### Calculated density and Debye temperature of crystals of space group Fmm2

The table below gives the density and Debye temperature of 14 crystals of space group Fmm2. All values were obtained from PBEsol calculations carried out in the unnamed plane-wave code.

```
crystal       density (g/cm³)  elastic Debye temperature (K)
Cs4AgAu3O4              6.859                         133.67
In2Ag2Te3Se             5.981                         162.23
In2Ag2TeSe3             5.878                         169.53
ThLa3Zn2                8.128                         175.44
Th3LaZn2               10.318                         185.09
Mg2ZnHgTe2S2            4.898                         205.44
GaCd2AgSe2S2            5.311                         212.80
Ge3Sn                   5.147                         252.41
ZnCu2SnSe2S2            5.281                         277.72
Zn2AlAgS2O2             4.804                         304.58
Si3Sn                   3.435                         366.28
Ta3MoSi2               12.464                         402.21
Zr3WSi2                 8.185                         459.29
V3MoSi2                 6.356                         586.50
```

Ta3MoSi2 shows the highest density (12.464 g/cm³) and Si3Sn the lowest (3.435 g/cm³). We find no evident correlation between the density and the Debye temperature across these crystals.

The 3 crystals that contain tin have a mean density of 4.621 g/cm³, compared with 7.198 g/cm³ for the remainder. Although their densities are nearly equal, at 8.128 g/cm³ for ThLa3Zn2 and 8.185 g/cm³ for Zr3WSi2, the two crystals differ markedly in Debye temperature: 175.44 K against 459.29 K.